For 9 lithium-doped crystals that contain oxygen I ran PBEsol calculations in VASP 6.6.1 to get the change in volume per atom and distance to the site's neighbours. The values are in the table.

```
crystal    crystal structure                      defect  change in volume (%)  mean distance to neighbours (Å)
NaHO                    Pbcm  Li-doped, cell of 24 atoms                −1.557                           2.4057
MgZnO2                 P-6m2  Li-doped, cell of 32 atoms                −1.124                           2.0929
Ta2Cd2O7               Fd-3m  Li-doped, cell of 44 atoms                 0.632                           2.0223
NaLaTi2O6              I-42m  Li-doped, cell of 40 atoms                −0.490                           2.7143
ZnO                rock salt  Li-doped, cell of 32 atoms                −1.181                           2.1677
MgO2                    R-3m  Li-doped, cell of 24 atoms                −0.740                           2.1015
Na2Ta4O11               R-3c  Li-doped, cell of 34 atoms                 0.076                           2.5437
Cs2NiO2               I4/mmm  Li-doped, cell of 25 atoms                −0.953                           1.7800
BeO                 P4_2/mnm  Li-doped, cell of 32 atoms                 2.045                           1.8298
```

The distance to the site's neighbours does not follow the change in volume per atom in any obvious way here. The change in volume per atom runs from −1.557 % for Li-doped NaHO up to 2.045 % for Li-doped BeO.